**Calculated minimum direct gap and shortest interatomic distance of crystals that contain potassium**

The minimum direct gap and shortest interatomic distance given here for 7 crystals that contain potassium are results of r2SCAN calculations run in the unnamed code.

```
crystal	structure	minimum direct gap (eV)	shortest distance (Å)
KCl	rock salt	5.8	3.146
KNbO3	cubic perovskite	2.6	1.998
KI	CsCl type	4.4	3.717
KBr	rock salt	5.1	3.304
K3P	P6_3/mmc	0.7	3.276
KF	rock salt	6.9	2.659
KI	rock salt	4.6	3.546
```

- KI (CsCl type) has the largest shortest interatomic distance in the set, 3.717 Å, while KNbO3 has the smallest shortest interatomic distance, 1.998 Å.
- Sorting by the minimum direct gap gives no clear order in the shortest interatomic distance.
- The series KF 2.659 Å, KCl 3.146 Å, KBr 3.304 Å, KI (rock salt) 3.546 Å shows a shortest interatomic distance that rises with every step down the group.